Below are r2SCAN+D3(BJ)-ATM results for 9 point defects in crystals that contain zirconium. The calculations were run in the unnamed plane-wave code and give the defect formation energy and density of states near the Fermi level of each crystal.

```
crystal,crystal structure,defect,defect formation energy (eV),DOS within 0.4 eV of the Fermi level (states/eV per atom)
Zr3Ti3SiGe2,P-62m,"Ge vacancy, cell of 26 atoms",4.48,0.66
Zr3TiTe7Se,P3m1,"Ti-on-Te antisite (site 6 of 7), cell of 36 atoms",3.76,0.58
Zr3CN,R-3,"C interstitial, cell of 31 atoms",-1.75,0.48
ZrPdAs,P-62m,"As interstitial, cell of 28 atoms",3.01,0.44
Zr2HfTiSi4,Pm,"Si vacancy (site 1 of 4), cell of 31 atoms",2.92,0.44
Zr3InN2,P6_3/mmc,"Zr vacancy (3-fold site), cell of 35 atoms",2.69,0.39
Zr2PtIr3Si4,P-4m2,"Zr interstitial, cell of 31 atoms",4.62,0.36
ZrAl3,I4/mmm,"Al vacancy (site 3 of 3), cell of 39 atoms",2.01,0.28
ZrHfTe2Se2,P2/m,"Kr interstitial, cell of 25 atoms",3.67,0.11
```

Defect formation energy and density of states near the Fermi level show no clear relation in this table. The defect energies refer to neutral defects. Atoms are taken from or given to the pure elements.